**Calculated formation energy, density and volume per atom for crystals of space group I-42d**

For 19 crystals of space group I-42d I calculated the formation energy, density and volume per atom with SevenNet-l3i5 in SevenNet. The results are in the table that follows.

\begin{tabular}{lrrr}
\hline
crystal & formation energy (eV/atom) & density (g/cm³) & volume per atom (Å³) \\
\hline
SrGeH2O4 & -1.84 & 4.0 & 11.71 \\
AlAuTe2 & -0.34 & 6.3 & 31.40 \\
GaCuSe2 & -0.48 & 5.4 & 22.59 \\
AgGaS2 & -0.52 & 4.5 & 22.19 \\
Mg2SiO4 & -2.77 & 2.9 & 11.61 \\
AlAgS2 & -0.77 & 3.8 & 21.72 \\
Si2GeN4 & -0.71 & 4.2 & 10.32 \\
Mg2SnO4 & -2.13 & 4.0 & 13.85 \\
CdGeP2 & -0.11 & 4.4 & 23.17 \\
AlAuS2 & -0.56 & 5.5 & 21.63 \\
MgSiAs2 & -0.31 & 3.5 & 24.10 \\
CuGeP2 & -0.07 & 4.3 & 19.15 \\
AlAuSe2 & -0.44 & 6.3 & 25.33 \\
InCuTe2 & -0.29 & 5.8 & 31.23 \\
GePbH2O4 & -1.30 & 6.0 & 12.06 \\
AlCuSe2 & -0.64 & 4.6 & 22.20 \\
SiO2 & -2.80 & 2.1 & 15.71 \\
CaGeN2 & -0.67 & 4.3 & 13.54 \\
ZnSiAs2 & -0.20 & 4.5 & 22.29 \\
\hline
\end{tabular}

The data show a positive link between formation energy and volume per atom, although some crystals may not follow it. I find that Si2GeN4 and SiO2 break the tendency. Si2GeN4 has the higher formation energy (-0.71 eV/atom to -2.80 eV/atom), while its volume per atom, 10.32 Å³, is smaller than that of SiO2, 15.71 Å³. The series AlAuS2 21.63 Å³, AlAuSe2 25.33 Å³, AlAuTe2 31.40 Å³ changes one element down a group of the periodic table, and each step raises the volume per atom.